Below are the elastic constant C13, formation energy and elastic constant C12 of 6 crystals that contain oxygen. The values are results of PBEsol calculations carried out with VASP.

<table>
<tr><th>crystal</th><th>structure</th><th>C13 (GPa)</th><th>formation energy (eV/atom)</th><th>C12 (GPa)</th></tr>
<tr><td>LaNbSiGeO8</td><td>I-4m2</td><td>112.2</td><td>-2.605</td><td>56.9</td></tr>
<tr><td>Y2CuAgO4</td><td>P-6m2</td><td>88.6</td><td>-2.399</td><td>65.7</td></tr>
<tr><td>ZrNbO4</td><td>P-4m2</td><td>79.6</td><td>-2.991</td><td>221.6</td></tr>
<tr><td>LaAgO2</td><td>R-3m</td><td>72.5</td><td>-2.245</td><td>65.9</td></tr>
<tr><td>MoO3</td><td>P4/nmm</td><td>64.0</td><td>-2.008</td><td>158.4</td></tr>
<tr><td>KNa2CuO2</td><td>I4mm</td><td>35.1</td><td>-1.131</td><td>14.2</td></tr>
</table>

The formation energy and the elastic constant C13 tend to change in opposite directions: crystals with a higher formation energy mostly have a lower elastic constant C13. This does not hold for LaNbSiGeO8 and ZrNbO4: LaNbSiGeO8 has the higher formation energy of the two, -2.605 eV/atom compared with -2.991 eV/atom, while its elastic constant C13 of 112.2 GPa is higher than the 79.6 GPa of ZrNbO4. KNa2CuO2 has the highest formation energy (-1.131 eV/atom) and ZrNbO4 the lowest (-2.991 eV/atom).